## Crystals that contain cobalt compared by Young's modulus, Debye temperature and elastic constant C44

We calculated the Young's modulus, Debye temperature and elastic constant C44 of 10 crystals that contain cobalt with r2SCAN in the unnamed plane-wave code, and the results are listed below.

```json
[
  {"crystal": "LiSc2Co", "structure": "Heusler", "Young's modulus (GPa)": 68, "elastic Debye temperature (K)": 331.8, "C44 (GPa)": 16},
  {"crystal": "In4CoPd", "structure": "P4/mmm", "Young's modulus (GPa)": 91, "elastic Debye temperature (K)": 245.2, "C44 (GPa)": 33},
  {"crystal": "ScCo", "structure": "CsCl type", "Young's modulus (GPa)": 175, "elastic Debye temperature (K)": 463.9, "C44 (GPa)": 66},
  {"crystal": "InFeCo2", "structure": "Heusler", "Young's modulus (GPa)": 194, "elastic Debye temperature (K)": 403.3, "C44 (GPa)": 105},
  {"crystal": "GaCo", "structure": "CsCl type", "Young's modulus (GPa)": 220, "elastic Debye temperature (K)": 442.4, "C44 (GPa)": 125},
  {"crystal": "ZrCoP2", "structure": "P4/nmm", "Young's modulus (GPa)": 229, "elastic Debye temperature (K)": 522.1, "C44 (GPa)": 77},
  {"crystal": "Mn4Co3Pd", "structure": "P4/mmm", "Young's modulus (GPa)": 242, "elastic Debye temperature (K)": 480.6, "C44 (GPa)": 112},
  {"crystal": "Co2P", "structure": "antifluorite", "Young's modulus (GPa)": 313, "elastic Debye temperature (K)": 602.2, "C44 (GPa)": 96},
  {"crystal": "Al4GaCo5", "structure": "P4/mmm", "Young's modulus (GPa)": 320, "elastic Debye temperature (K)": 635.6, "C44 (GPa)": 155},
  {"crystal": "LiCo2Si", "structure": "Heusler", "Young's modulus (GPa)": 330, "elastic Debye temperature (K)": 705.4, "C44 (GPa)": 146}
]
```

No crystal here goes above the elastic constant C44 of Al4GaCo5, which is 155 GPa, or below that of LiSc2Co, which is 16 GPa. A higher elastic constant C44 mostly goes with a higher Young's modulus here, although the trend is not strict. Not every crystal fits, though. GaCo has a higher elastic constant C44 than Co2P (125 GPa against 96 GPa), yet a lower Young's modulus (220 GPa against 313 GPa).